**Data on minimum direct gap, volume per atom and density for crystals of space group Pmm2 that contain nitrogen**

Using SIESTA at the LDA level, we calculated the minimum direct gap, volume per atom and density of 9 crystals of space group Pmm2 that contain nitrogen. The table summarizes the results. LDA usually gives volumes slightly smaller than measured ones, and hence densities slightly too high.

| crystal | minimum direct gap (eV) | volume per atom (Å³) | density (g/cm³) |
|---|---|---|---|
| ZrTiI2N2 | 0.242 | 21.093 | 5.5 |
| HfTiN2Cl2 | 0.897 | 16.943 | 5.3 |
| ScNbBr2N2 | 0.681 | 18.884 | 4.8 |
| Al3Ga3As5N | 0.669 | 20.292 | 4.6 |
| TiSnN2Cl2 | 1.371 | 17.212 | 4.3 |
| ZrTiN2Cl2 | 0.935 | 17.184 | 3.8 |
| Ga2B2PN3 | 1.405 | 12.895 | 3.8 |
| BC2N | 1.896 | 5.773 | 3.5 |
| Al3Ga3P5N | 1.109 | 18.384 | 3.5 |

- In most cases, the density is lower where the minimum direct gap is larger.
- HfTiN2Cl2 departs from this trend: its minimum direct gap of 0.897 eV exceeds the 0.669 eV of Al3Ga3As5N, yet its density of 5.3 g/cm³ is higher than the 4.6 g/cm³ of Al3Ga3As5N.
- The mean density is 4.7 g/cm³ among the 4 crystals that contain titanium and 4.0 g/cm³ among the others.